Degree of spin polarisation near the Fermi level and density of states near the Fermi level of crystals that contain copper: calculated values

Listed below are 9 crystals that contain copper with their degree of spin polarisation near the Fermi level and density of states near the Fermi level, calculated in VASP at the PBE level. All calculations start from structures relaxed earlier with PBEsol. The mean atomic mass follows from the chemical formula and is not a result of the calculations.

| crystal | degree of spin polarisation (%) | DOS within 0.2 eV of the Fermi level (states/eV per atom) | mean atomic mass (u) |
|---|---|---|---|
| CuRh2 (I4/mcm) | 5.55 | 1.39 | 89.79 |
| FeCuCl4 (Cmmm) | 6.59 | 0.70 | 43.53 |
| NbVCo3Cu3 (P-4m2) | 38.22 | 0.99 | 63.91 |
| RbVCuN2 (P-4m2) | 63.21 | 0.37 | 45.59 |
| NbFeCo3Cu3 (P-4m2) | 63.69 | 0.62 | 64.52 |
| CoNiCu (C2/m) | 64.86 | 0.93 | 60.39 |
| Co3Cu2 (C2/m) | 68.61 | 1.01 | 60.78 |
| CoCu (Pmm2) | 68.77 | 1.07 | 61.24 |
| Ni2Cu (I4/mmm) | 70.45 | 1.37 | 60.31 |

The degree of spin polarisation near the Fermi level is highest for Ni2Cu, at 70.45 %, and lowest for CuRh2, at 5.55 %. In this set, the degree of spin polarisation near the Fermi level does not follow the density of states near the Fermi level in any clear way.

For the 5 crystals that contain cobalt, the mean degree of spin polarisation near the Fermi level is 60.83 %. The remaining entries average 36.45 %. A similar density of states near the Fermi level does not imply a similar degree of spin polarisation near the Fermi level: CuRh2 has 1.39 states/eV per atom and 5.55 %, Ni2Cu has 1.37 states/eV per atom and 70.45 %.